### Outward shift of the neighbours, density of states near the Fermi level and maximum shift of a host atom of point defects in crystals that contain iridium

This update covers 8 point defects in crystals that contain iridium, with the outward shift of the neighbours, density of states near the Fermi level and maximum shift of a host atom of each calculated with PBEsol in the unnamed code.

```
crystal      crystal structure                                                                                      defect  mean outward shift of neighbours (Å)  DOS within 0.4 eV of the Fermi level (states/eV per atom)  max. shift of a host atom (Å)
IrBiO4                    C2/c                                                         Ir-on-Bi antisite, cell of 36 atoms                                 -0.05                                                        0.5                          0.317
La2CuIr4Si3              P-4m2                                                  Si vacancy (4-fold site), cell of 29 atoms                                  0.14                                                        0.4                          0.145
In2Ir             antifluorite                                                         Ir-on-In antisite, cell of 24 atoms                                 -0.14                                                        0.6                          0.141
LaIr3Ge2                P6/mmm                                                                La vacancy, cell of 35 atoms                                 -0.02                                                        0.4                          0.263
PaIr3                   P4/mmm  Pa-on-Ir antisite (site 2 of 2), +2.4% biaxial strain in the (001) plane, cell of 32 atoms                                  0.06                                                        0.6                          0.110
Ti4Ni3IrSi4                 Pm                                  Ti vacancy (next to 2 Ir, 4 Ni and 5 Si), cell of 23 atoms                                 -0.03                                                        0.7                          0.119
Al6Cu5Ir                  Pmmm                                        Cu vacancy (next to 8 Al and 6 Cu), cell of 23 atoms                                 -0.04                                                        0.3                          0.145
Cu6RhIr                  P-6m2                                           Rh-on-Cu antisite (site 1 of 2), cell of 24 atoms                                  0.02                                                        0.9                          0.040
```

Where the density of states near the Fermi level is higher, the maximum shift of a host atom is usually smaller. A case that breaks the pattern is the Ir-on-Bi antisite in IrBiO4 next to the Cu vacancy in Al6Cu5Ir. Its density of states near the Fermi level is higher, 0.5 states/eV per atom compared with 0.3 states/eV per atom, and still its maximum shift of a host atom is larger, 0.317 Å compared with 0.145 Å. The density of states near the Fermi level is highest for the Rh-on-Cu antisite in Cu6RhIr and lowest for the Cu vacancy in Al6Cu5Ir, with values of 0.9 states/eV per atom and 0.3 states/eV per atom.